For 10 crystals of four elements, the table gives the band gaps as calculated with LDA using GPAW. All structures come from an earlier relaxation with PBEsol. Mean atomic masses come from the chemical formulas, not from the calculations.

\begin{tabular}{lrr}
\hline
crystal & band gap (eV) & mean atomic mass (u) \\
\hline
Y3AlCdS7 (P6\_3) & 2.0 & 52.5 \\
Bi2Sb2P3I3 (Cm) & 0.0 & 113.5 \\
LuBi2IO4 (P4/mmm) & 1.4 & 98.0 \\
Mg2TiSnO6 (R3) & 3.1 & 31.1 \\
ScZnInO4 (R3m) & 1.8 & 41.3 \\
CrMoGe2S2 (P2/m) & 0.0 & 59.6 \\
MnFe2Pd4Pt5 (Pmm2) & 0.0 & 130.6 \\
In3SbAsN (P3m1) & 0.0 & 92.5 \\
TiPd3Si3Ge (Pm) & 0.0 & 65.5 \\
Ti2SnPb3O9 (Pm) & 2.2 & 65.3 \\
\hline
\end{tabular}

The 4 crystals that contain oxygen have a mean band gap of 2.1 eV. The others average 0.3 eV. The mean atomic mass mostly falls as the band gap rises across the table. LuBi2IO4 has a larger band gap than CrMoGe2S2 (1.4 eV against 0.0 eV). Its mean atomic mass, at 98.0 u, is nevertheless higher than the 59.6 u of CrMoGe2S2.